Crystals that contain boron: density of states near the Fermi level, maximum atomic orbital moment and maximum atomic spin moment

Using VASP with PBEsol+SOC, we calculated the density of states near the Fermi level, maximum atomic orbital moment and maximum atomic spin moment for 6 crystals that contain boron. The table shows what came out. The crystal structures had been relaxed with PBEsol before these calculations.

| crystal | structure | DOS within 0.2 eV of the Fermi level (states/eV per atom) | max. orbital moment of an atom (μB) | max. spin moment of an atom (μB) |
|---|---|---|---|---|
| CrB2 | P6/mmm | 0.86 | 0.014 | 0.7 |
| FeCo3B4 | Pm | 0.56 | 0.006 | 0.8 |
| MnB | Cmcm | 0.61 | 0.013 | 1.7 |
| MnB2 | P6/mmm | 0.31 | 0.001 | 1.7 |
| Fe6Ge2B | P-62m | 0.55 | 0.055 | 2.3 |
| SmB5C | P4mm | 1.16 | 1.689 | 5.5 |

The density of states near the Fermi level and the maximum atomic orbital moment mostly rise together here. The tendency does not hold everywhere. Compare MnB and Fe6Ge2B: the density of states near the Fermi level is 0.61 states/eV per atom for MnB and 0.55 states/eV per atom for Fe6Ge2B, while the maximum atomic orbital moment is 0.013 μB for MnB and 0.055 μB for Fe6Ge2B, so the maximum atomic orbital moment of MnB is smaller. SmB5C has the largest maximum atomic orbital moment here, 1.689 μB, while MnB2 has the smallest maximum atomic orbital moment, 0.001 μB.